### Change in volume per atom, distance to the site's neighbours and maximum gap near the Fermi level across selenium-doped crystals

Below, 13 selenium-doped crystals are compared by their change in volume per atom, distance to the site's neighbours and maximum gap near the Fermi level. Every entry is a calculated result, obtained with PBE in VASP 6.6.1.

```
crystal     crystal structure                                                                defect  change in volume (%)  mean distance to neighbours (Å)  max. gap near the Fermi level (eV)
PbICl                    Pnma                                            Se-doped, cell of 24 atoms                  -1.3                             3.01                                 2.3
Na3ICl2                 P-3m1  Se-doped, +2.4% biaxial strain in the (0001) plane, cell of 24 atoms                  -0.3                             3.09                                 2.6
HfAg4S4                 I-42m                                            Se-doped, cell of 36 atoms                   0.8                             2.67                                 1.0
SnS2                    Fd-3m                                            Se-doped, cell of 24 atoms                   0.9                             2.72                                 1.0
InAlN2                   P3m1                                            Se-doped, cell of 36 atoms                   4.1                             2.58                                 0.4
AlAs                 wurtzite                                            Se-doped, cell of 36 atoms                   0.7                             2.57                                 1.5
KNaCl2                 P4/mmm                                            Se-doped, cell of 32 atoms                   1.5                             3.14                                 3.1
Cs2InAgBr6             I4/mmm                                            Se-doped, cell of 30 atoms                   6.7                             2.52                                 0.3
ZnS               zinc blende                                            Se-doped, cell of 32 atoms                   1.0                             2.45                                 1.9
GaB4P5                     Cm                                            Se-doped, cell of 30 atoms                   1.4                             2.18                                 0.4
InP               zinc blende                                            Se-doped, cell of 32 atoms                   2.1                             2.76                                 0.3
AgCl                rock salt                                            Se-doped, cell of 32 atoms                   1.6                             2.65                                 0.8
CaS               zinc blende                                            Se-doped, cell of 32 atoms                   0.8                             2.84                                 3.4
```

The change in volume per atom ranges from -1.3 % for Se-doped PbICl to 6.7 % for Se-doped Cs2InAgBr6. The maximum gap near the Fermi level and the change in volume per atom tend to move in opposite directions. The tendency does not hold for Se-doped KNaCl2 and Se-doped HfAg4S4: Se-doped KNaCl2 has the larger maximum gap near the Fermi level, 3.1 eV against 1.0 eV, but a larger change in volume per atom, 1.5 % against 0.8 %. Among the 3 entries that contain indium, the mean change in volume per atom is 4.3 %. Among the other entries, it is 0.7 %.